For 11 crystals of space group P6_3/mmc, the density and volume per atom were obtained from PET-MAD-S 1.6 calculations carried out in UPET, and the results are compiled below. The mean atomic mass column is determined by the formula of each crystal, not by the calculations.

```
crystal  density (g/cm³)  mean atomic mass (u)  volume per atom (Å³)
LiBeAs               3.2                    30                15.764
KAu2                10.5                   144                22.882
Ru3Mo               11.8                   100                13.986
InSiPb               7.8                   117                24.691
K2NaAs               2.3                    44                32.325
Ti3Sn                6.1                    66                17.977
Ta2InC              13.1                   122                15.546
Al5Rh2               5.3                    49                15.131
Zr3C2                6.2                    60                16.040
SiO2                 2.0                    20                16.891
Ti3Al                4.2                    43                16.665
```

In most cases, the mean atomic mass is higher where the density is higher. An exception is provided by LiBeAs and K2NaAs: LiBeAs has the higher density (3.2 g/cm³ against 2.3 g/cm³), yet its mean atomic mass is lower (30 u against 44 u). The lower density of K2NaAs compared with LiBeAs, despite its heavier atoms, is accounted for by its volume per atom, which is 32.325 Å³ against 15.764 Å³. The highest density is found for Ta2InC (13.1 g/cm³), the lowest for SiO2 (2.0 g/cm³).